We report the substitution energy and maximum atomic spin moment of 14 point defects in crystals that contain sodium, calculated at the PBE level with Quantum ESPRESSO.

| crystal | crystal structure | defect | substitution energy (eV) | max. spin moment of an atom (μB) |
|---|---|---|---|---|
| KNaTiF6 | F-43m | Ba-doped, cell of 36 atoms | -1.4 | 0.2 |
| NaV2O4 | P2/m | Li-doped, cell of 28 atoms | -0.5 | 1.1 |
| Na3Sb | P6_3/mmc | Pb-doped, cell of 24 atoms | 1.1 | 0.2 |
| Na2ZnGeO4 | C2/m | Cu-doped, cell of 32 atoms | 1.9 | 0.6 |
| Na2WO4 | spinel | V-doped, cell of 28 atoms | 2.0 | 0.2 |
| Na4AgCl5 | Immm | S-doped, cell of 30 atoms | 2.3 | 0.3 |
| Na3Ag2Cl5 | R-3m | O-doped, cell of 30 atoms | 2.7 | 0.8 |
| NaLi7O4 | P-43m | Co-doped, cell of 48 atoms | 2.8 | 1.7 |
| Na2HCl | C2/m | S-doped, +0.5% biaxial strain in the (10-10) plane, cell of 36 atoms | 3.3 | 0.6 |
| NaBr | rock salt | Te-doped, cell of 32 atoms | 3.3 | 0.5 |
| NaCrO2 | C2/m | Cd-doped, cell of 32 atoms | 3.5 | 2.5 |
| NaLiN2O6 | R-3 | Cd-doped, cell of 40 atoms | 3.5 | 0.0 |
| Na3BN2 | P2_1/c | Ge-doped, cell of 24 atoms | 3.7 | 0.2 |
| NaNbO3 | R3c | N-doped, cell of 30 atoms | 5.1 | 0.5 |

The largest maximum atomic spin moment in the table belongs to Cd-doped NaCrO2 (2.5 μB), and the smallest to Cd-doped NaLiN2O6 (0.0 μB). No clear relationship between the maximum atomic spin moment and the substitution energy emerges from this table.